# Results for films with (11-20) faces, electron affinity and minimum direct gap

For 18 films with (11-20) faces I computed the electron affinity and minimum direct gap with LDA in CP2K 2026.2, and the results are collected in the table below.

```
crystal           crystal structure             film  electron affinity (eV)  minimum direct gap (eV)
Y2O3(11-20)                   P-3m1            7.3 Å                   1.841                    2.926
LaCuO2(11-20)                  R-3m            7.7 Å                   1.876                    2.126
Al2CS(11-20)                    R3m            3.4 Å                   2.779                    2.065
NaYAsBr(11-20)                  R3m            8.2 Å                   2.937                    1.487
ZnCdTe2(11-20)                 P3m1            4.4 Å                   3.080                    2.642
Ge3Sn(11-20)                    R3m  6.3 Å, H-capped                   3.179                    1.480
HgZnTe2(11-20)                  R3m            4.4 Å                   3.514                    1.917
Zn2TeSe(11-20)                 P3m1            8.3 Å                   3.577                    1.990
CuCl(11-20)                wurtzite            5.6 Å                   3.585                    2.013
CdZnS2(11-20)                   R3m            5.9 Å                   4.059                    2.120
Hg2AsI(11-20)                   R3m            8.9 Å                   4.108                    1.193
Cd2SeS(11-20)                  P3m1            6.3 Å                   4.199                    1.853
GaInP2(11-20)                   R3m            7.9 Å                   4.292                    0.945
MgZn2CdO4(11-20)               P3m1            6.5 Å                   4.745                    1.437
GaInSbP(11-20)                 P3m1            6.3 Å                   4.860                    0.605
Ga2SbP(11-20)                  P3m1            6.1 Å                   4.898                    0.780
MgSnN2(11-20)                   R3m            6.8 Å                   4.955                    0.397
AgBr(11-20)                wurtzite            8.7 Å                   5.002                    1.547
```

On the whole, a larger electron affinity goes along with a smaller minimum direct gap in this set. The trend breaks for CdZnS2(11-20) relative to NaYAsBr(11-20), where a larger electron affinity (4.059 eV rather than 2.937 eV) comes with a minimum direct gap that is larger, namely 2.120 eV rather than 1.487 eV. Y2O3(11-20) has the largest minimum direct gap in the table at 2.926 eV, while MgSnN2(11-20) has the smallest at 0.397 eV.